Here you find calculated mean nearest-neighbour distance and minimum optical phonon frequency for 9 crystals of space group I-4m2 that contain tin. The method is PET-MAD-S 1.6, and the program is UPET.

| crystal | mean nearest-neighbour distance (Å) | min. optical phonon at Γ (cm⁻¹) |
|---|---|---|
| Si9Sn | 2.387 | 78.41 |
| GaSn | 2.833 | 51.81 |
| Si5Sn | 2.408 | 96.23 |
| Sc2SnTe2S2 | 2.701 | -190.63 |
| SnBi2Te2S2 | 2.906 | -175.30 |
| ScSnSbS4 | 2.638 | -151.36 |
| SnSb2Te2S2 | 2.856 | -221.06 |
| SnAs2Te2S2 | 2.711 | -239.65 |
| Si2Sn | 2.494 | 72.32 |

Compare the mean nearest-neighbour distance and minimum optical phonon frequency columns. Mostly, where the mean nearest-neighbour distance is larger, the minimum optical phonon frequency is lower. Take SnBi2Te2S2 and SnAs2Te2S2. The mean nearest-neighbour distance of SnBi2Te2S2 is larger (2.906 Å vs. 2.711 Å), but its minimum optical phonon frequency is higher (-175.30 cm⁻¹ vs. -239.65 cm⁻¹). This goes against the trend. Down one group, with all else fixed: SnAs2Te2S2 2.711 Å, SnSb2Te2S2 2.856 Å, SnBi2Te2S2 2.906 Å. The mean nearest-neighbour distance increases at each step. The mean nearest-neighbour distance is largest for SnBi2Te2S2 (2.906 Å) and smallest for Si9Sn (2.387 Å). A negative number in this table stands for an imaginary frequency. It means the structure is not stable in this form.